## Computed Fermi velocity and lattice parameter a in crystals of space group Pmm2 that contain gallium

The table lists the Fermi velocity and lattice parameter a of 13 crystals of space group Pmm2 that contain gallium, calculated with PBEsol in VASP 6.6.1.

| crystal | mean Fermi velocity (×10⁵ m/s) | a (Å) |
|---|---|---|
| KGaTeO | 9.6 | 3.20 |
| GaTlSeO | 9.0 | 3.07 |
| GaBSbN | 8.5 | 2.67 |
| GaBSbP | 8.0 | 3.28 |
| GaSbAsN | 5.7 | 3.51 |
| GaSbAsP | 5.5 | 3.92 |
| RbGaSeO | 4.0 | 3.34 |
| YGaSbP | 3.9 | 3.97 |
| KGaSeO | 3.9 | 3.32 |
| ScTaAlGa | 3.9 | 2.91 |
| ScTaGa2 | 3.1 | 2.90 |
| ScNbGa2 | 3.0 | 2.90 |
| ScTiGa2 | 2.4 | 2.93 |

In this table, the lattice parameter a and the Fermi velocity show no clear relation to each other. The Fermi velocity ranges from 2.4 ×10⁵ m/s for ScTiGa2 to 9.6 ×10⁵ m/s for KGaTeO.